For 13 films that contain nitrogen we calculated the surface energy and mean nearest-neighbour distance with PET-OMat-S, using UPET 0.3.1, and collected the results in the table below.

```json
[
  {"crystal": "ScN(110)", "crystal structure": "zinc blende", "film": "10.3 Å", "surface energy (J/m²)": 1.508, "mean nearest-neighbour distance (Å)": 2.0684},
  {"crystal": "YScN2(110)", "crystal structure": "P4/mmm", "film": "21.3 Å", "surface energy (J/m²)": 0.925, "mean nearest-neighbour distance (Å)": 2.3019},
  {"crystal": "ZrTaN2(10-10)", "crystal structure": "P-3m1", "film": "5.2 Å", "surface energy (J/m²)": 1.359, "mean nearest-neighbour distance (Å)": 2.1483},
  {"crystal": "CrN(11-20)", "crystal structure": "WC type", "film": "5.3 Å", "surface energy (J/m²)": 2.463, "mean nearest-neighbour distance (Å)": 1.9311},
  {"crystal": "GaN(11-20)", "crystal structure": "R-3m", "film": "4.7 Å", "surface energy (J/m²)": 1.245, "mean nearest-neighbour distance (Å)": 1.6840},
  {"crystal": "V3CN2(10-10)", "crystal structure": "P-3m1", "film": "10.1 Å", "surface energy (J/m²)": 2.072, "mean nearest-neighbour distance (Å)": 1.9421},
  {"crystal": "HfTi2N3(10-10)", "crystal structure": "P-3m1", "film": "7.9 Å", "surface energy (J/m²)": 2.469, "mean nearest-neighbour distance (Å)": 2.0358},
  {"crystal": "MgGeN2(11-20)", "crystal structure": "P3m1", "film": "9.6 Å", "surface energy (J/m²)": 1.060, "mean nearest-neighbour distance (Å)": 1.8699},
  {"crystal": "Zr3CN(0001)", "crystal structure": "R-3", "film": "10.5 Å", "surface energy (J/m²)": 2.616, "mean nearest-neighbour distance (Å)": 2.2095},
  {"crystal": "TaNbN2(010)", "crystal structure": "Pmc2_1", "film": "17.2 Å", "surface energy (J/m²)": 0.953, "mean nearest-neighbour distance (Å)": 2.0515},
  {"crystal": "Y2ScInN4(110)", "crystal structure": "P4mm", "film": "7.1 Å", "surface energy (J/m²)": 0.858, "mean nearest-neighbour distance (Å)": 2.2813},
  {"crystal": "ZrHf2TiN4(010)", "crystal structure": "C2/m", "film": "6.3 Å", "surface energy (J/m²)": 2.368, "mean nearest-neighbour distance (Å)": 2.0826},
  {"crystal": "InAlN2(010)", "crystal structure": "Cm", "film": "6.6 Å", "surface energy (J/m²)": 1.530, "mean nearest-neighbour distance (Å)": 1.9164}
]
```

Zr3CN(0001) has the highest surface energy in the table, at 2.616 J/m². The lowest surface energy belongs to Y2ScInN4(110), at 0.858 J/m². The mean nearest-neighbour distance and the surface energy do not follow each other in any clear way here.